This brief covers 15 crystals of space group P-4m2. The band gaps in the table come from my rSCAN calculations in GPAW. The crystal structures were relaxed beforehand with r2SCAN. The mean atomic mass needs no calculation. It is fixed by the formula.

```json
[
  {"crystal": "SiC3", "band gap (eV)": 1.68, "mean atomic mass (u)": 16},
  {"crystal": "SiPb3", "band gap (eV)": 0.00, "mean atomic mass (u)": 162},
  {"crystal": "ScNbO4", "band gap (eV)": 2.27, "mean atomic mass (u)": 34},
  {"crystal": "In2BiAs", "band gap (eV)": 0.00, "mean atomic mass (u)": 128},
  {"crystal": "AlAgS2", "band gap (eV)": 2.05, "mean atomic mass (u)": 50},
  {"crystal": "SiSn3", "band gap (eV)": 0.00, "mean atomic mass (u)": 96},
  {"crystal": "LuNbO4", "band gap (eV)": 1.76, "mean atomic mass (u)": 55},
  {"crystal": "In2BiSb", "band gap (eV)": 0.00, "mean atomic mass (u)": 140},
  {"crystal": "Hf4Ti2SiGeO16", "band gap (eV)": 4.28, "mean atomic mass (u)": 49},
  {"crystal": "SiGe3", "band gap (eV)": 0.55, "mean atomic mass (u)": 61},
  {"crystal": "InAuSe2", "band gap (eV)": 0.00, "mean atomic mass (u)": 117},
  {"crystal": "Zn2SeS", "band gap (eV)": 2.15, "mean atomic mass (u)": 60},
  {"crystal": "YNbO4", "band gap (eV)": 2.07, "mean atomic mass (u)": 41},
  {"crystal": "NbAlO4", "band gap (eV)": 2.60, "mean atomic mass (u)": 31},
  {"crystal": "In2BiP", "band gap (eV)": 0.00, "mean atomic mass (u)": 117}
]
```

Averaged over the 5 crystals that contain oxygen, the band gap is 2.60 eV, against 0.64 eV for the rest. Crystals with a larger band gap mostly have a lower mean atomic mass, though not in every case. I note an exception in Hf4Ti2SiGeO16 and SiC3. The band gap is 4.28 eV for Hf4Ti2SiGeO16 and 1.68 eV for SiC3, and the mean atomic mass is 49 u and 16 u, so the mean atomic mass of Hf4Ti2SiGeO16 is higher.